### Films with (100) faces: density of states near the Fermi level and work function

For 10 films with (100) faces I calculated the density of states near the Fermi level and work function with TM, using VASP, and collected the results in the table below. Before these calculations, the structures had been relaxed with a different method, r2SCAN.

| crystal | crystal structure | film | DOS within 0.2 eV of the Fermi level (states/eV per atom) | work function (eV) |
|---|---|---|---|---|
| Pd8Mo(100) | I4/mmm | 8.2 Å | 1.224 | 4.898 |
| Sc2AlSi2(100) | P4/mbm | 19.6 Å | 0.449 | 3.571 |
| NbAl3(100) | I4/mmm | 7.6 Å | 0.597 | 4.379 |
| Al4CoNiRu2(100) | I4/mmm | 10.4 Å | 0.625 | 4.859 |
| ZnGaCuIr(100) | I-4m2 | 9.5 Å | 0.348 | 4.526 |
| LaCuAuGe2(100) | I-4m2 | 8.5 Å | 0.449 | 3.919 |
| Hf2TiN3(100) | P2_1/m | 10.8 Å | 0.408 | 3.979 |
| Zr2Sb(100) | I4/mmm | 10.2 Å | 1.069 | 3.626 |
| Ta2Ni3(100) | P4/nmm | 9.4 Å | 0.856 | 4.301 |
| HfNbO4(100) | P-42_1m | 7.2 Å | 0.369 | 3.932 |

Sorting by density of states near the Fermi level doesn't put the work function values in any recognisable order for this table. The highest density of states near the Fermi level in the table belongs to Pd8Mo(100) (1.224 states/eV per atom). The lowest belongs to ZnGaCuIr(100) (0.348 states/eV per atom).